## Films with (110) faces: calculated density of states near the Fermi level and surface energy

The table contains 13 films with (110) faces. For each crystal it shows the density of states near the Fermi level and surface energy, calculated with PBEsol in FLEUR MaX-R8.1.

| crystal | crystal structure | film | DOS within 0.2 eV of the Fermi level (states/eV per atom) | surface energy (J/m²) |
|---|---|---|---|---|
| MgNi2Sn(110) | Heusler | 8.6 Å | 0.556 | 1.161 |
| AlCu(110) | P4/mmm | 15.8 Å | 0.301 | 1.277 |
| NbInNi2(110) | P4/mmm | 8.9 Å | 0.594 | 1.435 |
| LuInCu2(110) | Heusler | 9.1 Å | 0.503 | 1.442 |
| Al3Rh(110) | P4/mmm | 4.0 Å | 0.570 | 1.648 |
| ScP(110) | rock salt | 9.3 Å | 0.333 | 1.753 |
| CoNiPd2(110) | Pmmm | 8.5 Å | 1.411 | 1.905 |
| WGe2(110) | I4/mmm | 14.0 Å | 0.589 | 1.943 |
| Pd(110) | fcc | 11.0 Å | 2.197 | 1.987 |
| NiPt(110) | P4/mmm | 13.3 Å | 1.601 | 2.453 |
| CoNiRu2(110) | Pmmm | 8.4 Å | 1.380 | 2.523 |
| FePt(110) | P4/mmm | 9.5 Å | 0.882 | 2.543 |
| BeCo2Si(110) | Heusler | 3.8 Å | 0.942 | 2.794 |

Among these crystals, the density of states near the Fermi level ranges from 0.301 states/eV per atom for AlCu(110) to 2.197 states/eV per atom for Pd(110). As a rule of thumb for this table, the higher the surface energy, the higher the density of states near the Fermi level. Not every pair of crystals follows it. BeCo2Si(110) and Pd(110) do not follow this tendency. BeCo2Si(110) has the higher surface energy (2.794 J/m² against 1.987 J/m²), but its density of states near the Fermi level is lower (0.942 states/eV per atom against 2.197 states/eV per atom). CoNiPd2(110) and WGe2(110) have nearly the same surface energy (1.905 J/m² and 1.943 J/m²), but clearly different densities of states near the Fermi level (1.411 states/eV per atom and 0.589 states/eV per atom).